The table holds calculated density, formation energy and volume per atom. It covers 17 crystals that contain thallium. The method is PET-MAD-S 1.6, and the program is UPET. The mean atomic mass follows directly from the formula of each crystal.

| crystal | structure | mean atomic mass (u) | density (g/cm³) | formation energy (eV/atom) | volume per atom (Å³) |
|---|---|---|---|---|---|
| TaTlF8 | Amm2 | 54 | 6.6 | −2.854 | 13.5 |
| Na8Tl2Br2ClF7 | Pm | 46 | 4.3 | −2.366 | 18.0 |
| Tl2SnF6 | Fm-3m | 71 | 6.5 | −2.452 | 18.2 |
| Li2MgTl | Heusler | 61 | 5.4 | −0.229 | 18.7 |
| ScInTl2F6 | Fm-3m | 68 | 6.0 | −2.825 | 18.9 |
| Ga2InTl3C3 | P-62m | 100 | 8.5 | 0.695 | 19.7 |
| Sc2Tl | P6_3/mmc | 98 | 7.0 | −0.350 | 23.2 |
| Y2TlP3 | P-6m2 | 79 | 5.6 | −0.936 | 23.6 |
| ScTlSe2 | R-3m | 102 | 6.5 | −1.480 | 26.2 |
| InTlSe2 | R3m | 119 | 7.3 | −0.658 | 27.2 |
| In3TlAs3P | Amm2 | 101 | 5.9 | −0.258 | 28.3 |
| Li3TlTe2Se | P4/mmm | 80 | 4.6 | −0.677 | 28.8 |
| TlAgTe2 | I-4m2 | 142 | 8.0 | −0.064 | 29.5 |
| VTl3Se4 | I-43m | 122 | 6.8 | −0.671 | 30.1 |
| Tl2BrCl | P4mm | 131 | 7.2 | −1.140 | 30.2 |
| Tl2CdGeTe4 | I-42m | 138 | 7.0 | −0.371 | 32.8 |
| Tl3Br2Cl | P-6m2 | 135 | 6.2 | −1.105 | 35.9 |

The volume per atom ranges from 13.5 Å³ for TaTlF8 to 35.9 Å³ for Tl3Br2Cl. Crystals with a higher mean atomic mass mostly have a larger volume per atom as well. Compare ScTlSe2 with Li3TlTe2Se. The mean atomic mass of ScTlSe2, 102 u, is higher than the 80 u of Li3TlTe2Se. The volume per atom of ScTlSe2, 26.2 Å³, is smaller than the 28.8 Å³ of Li3TlTe2Se. This goes against the tendency. Whether all of these crystals can be made is not shown by these calculations. Some have never been made.